### Calculated outward shift of the neighbours, maximum shift of a host atom and maximum gap near the Fermi level of point defects in crystals that contain germanium

We used VASP 6.6.1 with PBE to calculate the outward shift of the neighbours, maximum shift of a host atom and maximum gap near the Fermi level of 8 point defects in crystals that contain germanium. The table shows the values.

| crystal | crystal structure | defect | mean outward shift of neighbours (Å) | max. shift of a host atom (Å) | max. gap near the Fermi level (eV) |
|---|---|---|---|---|---|
| Si2Ge3SnN8 | Pm | N vacancy (site 8 of 8), cell of 27 atoms | -0.036 | 0.171 | 0.787 |
| GeSb2Te2Se2 | – | Ge-on-Sb antisite (next to 6 Te), sheet, cell of 28 atoms | -0.062 | 0.246 | 0.636 |
| TiGeO4 | Cmmm | O vacancy (next to 2 Ge and 1 Ti), cell of 23 atoms | 0.044 | 0.287 | 0.427 |
| Zn2SiGeN4 | Pc | Ge-on-Zn antisite (site 1 of 2), cell of 32 atoms | 0.150 | 0.301 | 1.532 |
| Li2GeTeO6 | R3 | Te-on-Li antisite (3-fold site), cell of 40 atoms | 0.184 | 0.306 | 0.973 |
| Hf2SiGeO8 | I-4 | O vacancy (next to 1 Ge), cell of 23 atoms | -0.343 | 0.345 | 3.044 |
| SiGeO4 | P2_1 | Si vacancy, cell of 23 atoms | -0.205 | 0.573 | 2.082 |
| In2SiGeO7 | Cm | O vacancy (site 2 of 5), cell of 32 atoms | -0.166 | 0.683 | 2.010 |

The maximum shift of a host atom tends to be larger in crystals whose maximum gap near the Fermi level is larger. The N vacancy in Si2Ge3SnN8 and the O vacancy in TiGeO4 go against this tendency. The maximum gap near the Fermi level of the N vacancy in Si2Ge3SnN8 is larger (0.787 eV against 0.427 eV), yet its maximum shift of a host atom is smaller (0.171 Å against 0.287 Å). For the 5 crystals that contain silicon, the mean maximum gap near the Fermi level is 1.891 eV, against 0.679 eV for the rest.